The table lists 8 crystals of space group R3 with their maximum zone-centre phonon frequency without LO shift, volume per atom and minimum optical phonon frequency, all calculated with PET-OMat-S in UPET.

\begin{tabular}{lrrr}
\hline
crystal & max. phonon at Γ, no LO shift (cm⁻¹) & volume per atom (Å³) & min. optical phonon at Γ (cm⁻¹) \\
\hline
Co3PdSi3Ge & 382 & 12.11 & 117 \\
Cu5AuCl6 & 267 & 20.65 & -43 \\
Li2IrOsO6 & 686 & 10.04 & 150 \\
Cr2BiPO6 & 796 & 12.82 & 113 \\
LaSc2FeO6 & 638 & 12.70 & 106 \\
Li2TaNbS6 & 441 & 20.00 & 73 \\
Ru4Ge3Pb & 263 & 15.87 & 83 \\
ScRuBi2O6 & 612 & 13.42 & 75 \\
\hline
\end{tabular}

Of the crystals in the table, Li2IrOsO6 has the highest minimum optical phonon frequency, 150 cm⁻¹, and Cu5AuCl6 the lowest, -43 cm⁻¹. Crystals with a larger volume per atom mostly have a lower minimum optical phonon frequency, though not in every case. One case against the tendency: Cr2BiPO6 has a volume per atom of 12.82 Å³ and LaSc2FeO6 one of 12.70 Å³, but the minimum optical phonon frequency of Cr2BiPO6 (113 cm⁻¹) is higher than that of LaSc2FeO6 (106 cm⁻¹).

Negative entries in the phonon table are the usual way of writing imaginary frequencies. An imaginary frequency means the structure, as given, is not stable. Some of these crystals exist only on paper. Calculations like these do not show which of them can be made.